The table below lists the maximum shift of a host atom and outward shift of the neighbours of 10 point defects in crystals that contain oxygen, calculated with CHGNet 0.3.0 in the chgnet package.

| crystal | crystal structure | defect | max. shift of a host atom (Å) | mean outward shift of neighbours (Å) |
|---|---|---|---|---|
| Cu2PtWO6 | R-3 | Cu vacancy, cell of 39 atoms | 0.113 | 0.1 |
| MgZnGe4O10 | Amm2 | Zn-on-Ge antisite (site 2 of 2), cell of 48 atoms | 0.182 | 0.1 |
| MgCdO2 | P3m1 | Mg-on-Cd antisite, cell of 36 atoms | 0.202 | -0.2 |
| ScFe2BiO6 | R3 | Bi vacancy, cell of 39 atoms | 0.231 | 0.1 |
| AlGaIn2O6 | R3 | Ga vacancy, cell of 39 atoms | 0.232 | 0.2 |
| Ba2ZnMoO6 | Fm-3m | Mo vacancy, cell of 39 atoms | 0.244 | 0.2 |
| Cd2SiGeO6 | R3 | Cd-on-Ge antisite, cell of 40 atoms | 0.389 | 0.3 |
| NaCo5O3F5 | Cm | O vacancy (site 3 of 3), cell of 27 atoms | 0.443 | 0.3 |
| YAl3O6 | C2/m | Al vacancy (5-fold site), cell of 29 atoms | 0.479 | 0.1 |
| BaSrMgWO6 | F-43m | Sr-on-W antisite, cell of 40 atoms | 0.738 | 0.3 |

With a maximum shift of a host atom of 0.738 Å, the Sr-on-W antisite in BaSrMgWO6 stands at the top of the set. The Cu vacancy in Cu2PtWO6 stands at the bottom, with 0.113 Å. In the majority of cases, the crystals of larger maximum shift of a host atom are also those of larger outward shift of the neighbours. One departure from the trend concerns the Al vacancy in YAl3O6 and the Ga vacancy in AlGaIn2O6. With 0.479 Å against 0.232 Å, the Al vacancy in YAl3O6 has the larger maximum shift of a host atom, but its outward shift of the neighbours (0.1 Å) is smaller than that of the Ga vacancy in AlGaIn2O6 (0.2 Å).